## Crystals of space group P6_3/mmc compared by basal-plane phonon-limited resistivity at 300 K, electron–phonon coupling constant and electron mean free path at 300 K

Listed below are basal-plane phonon-limited resistivity at 300 K, electron–phonon coupling constant and electron mean free path at 300 K of 10 crystals of space group P6_3/mmc. Every value was calculated with PBEsol using the unnamed code.

```
crystal,basal-plane phonon-limited resistivity at 300 K (μΩ cm),electron–phonon coupling λ,electron mean free path at 300 K (nm)
Mo2GeC,28.7,0.793,3.21
V2GeC,20.4,0.442,4.92
LaCuSi,37.2,0.273,8.16
IrRu3,7.5,0.401,8.24
Nb2PC,16.3,0.399,8.54
VRh3,12.2,0.277,9.76
Ni3Ge,21.2,0.193,10.57
VIr3,13.4,0.238,13.17
Ti2CS,13.9,0.114,20.59
Zn3Mo,27.9,0.083,24.81
```

With 0.793, Mo2GeC has the largest electron–phonon coupling constant in the table, while Zn3Mo has the smallest, 0.083. Crystals with a longer electron mean free path at 300 K mostly have a smaller electron–phonon coupling constant, though not without exceptions. Against the trend, the electron–phonon coupling constant of Nb2PC (0.399) is larger than that of LaCuSi (0.273), even though the electron mean free path at 300 K of Nb2PC is longer, 8.54 nm against 8.16 nm. Taking the 3 crystals that contain germanium as one group, their mean electron–phonon coupling constant is 0.476, against 0.255 for the rest.